**Carbon vacancies in crystals that contain carbon: defect formation energy and maximum gap near the Fermi level**

This table covers 7 carbon vacancies in crystals that contain carbon. It shows defect formation energy and maximum gap near the Fermi level. These were computed with r2SCAN, using the unnamed code.

```
crystal  crystal structure                                               defect  defect formation energy (eV)  max. gap near the Fermi level (eV)
HgSnCO                 R3m                          C vacancy, cell of 63 atoms                           0.3                               0.237
B4C                   R-3m            C vacancy (2-fold site), cell of 59 atoms                           0.4                               0.430
ZrSiC2                P3m1  C vacancy (next to 1 Si and 3 Zr), cell of 31 atoms                           1.5                               0.590
Si4SnC5              I-4m2            C vacancy (site 1 of 3), cell of 49 atoms                           4.9                               1.072
SiC                 P6_3mc            C vacancy (site 1 of 2), cell of 71 atoms                           4.6                               1.425
CsCuC2            P4_2/mmc                          C vacancy, cell of 31 atoms                           3.9                               1.479
C                  diamond                          C vacancy, cell of 53 atoms                           6.4                               2.195
```

- Sort the crystals by defect formation energy. The maximum gap near the Fermi level then mostly rises along the list. So a higher defect formation energy tends to go with a larger maximum gap near the Fermi level.
- The C vacancy in Si4SnC5 and the C vacancy in CsCuC2 are one exception. The defect formation energy of the C vacancy in Si4SnC5 is higher (4.9 eV against 3.9 eV). But its maximum gap near the Fermi level is smaller (1.072 eV against 1.479 eV).
- The defect formation energy ranges from 0.3 eV for the C vacancy in HgSnCO to 6.4 eV for the C vacancy in C.

Two conventions apply. The defects are neutral, and atoms are exchanged with the pure elements.